Band gap, ionisation energy and electron affinity across films with (100) faces that contain oxygen

For 8 films with (100) faces that contain oxygen, the table gives the band gap, ionisation energy and electron affinity as calculated with HSE06@PBE in GPAW. A relaxation with PBE provides the crystal structures used here.

```
crystal        crystal structure    film  band gap (eV)  ionisation energy (eV)  electron affinity (eV)
ZrO2(100)               P4_2/mnm  12.3 Å            5.6                     8.7                    3.12
NbGaO4(100)                 Cmmm  13.1 Å            3.1                     8.7                    5.58
AlGaO3(100)                 C2/m  17.9 Å            4.8                     8.4                    3.63
ZnSnO3(100)                 C2/m  18.9 Å            2.3                     7.6                    5.32
TaNbO5(100)               Pmn2_1   9.6 Å            4.1                     7.4                    3.36
Ta2O5(100)                  Pmmn   9.7 Å            4.2                     7.4                    3.19
HfSnO4(100)                 C2/m  10.5 Å            3.3                     7.3                    4.03
CsNa2BO3(100)               Pmmn  11.7 Å            3.8                     5.4                    1.54
```

The band gap and the electron affinity run in opposite directions, with a larger band gap generally going with a smaller electron affinity. AlGaO3(100) departs from this trend: its band gap is larger than that of CsNa2BO3(100) (4.8 eV against 3.8 eV), yet its electron affinity is larger (3.63 eV against 1.54 eV). With 5.6 eV, ZrO2(100) tops the table in band gap, and ZnSnO3(100) comes last with 2.3 eV.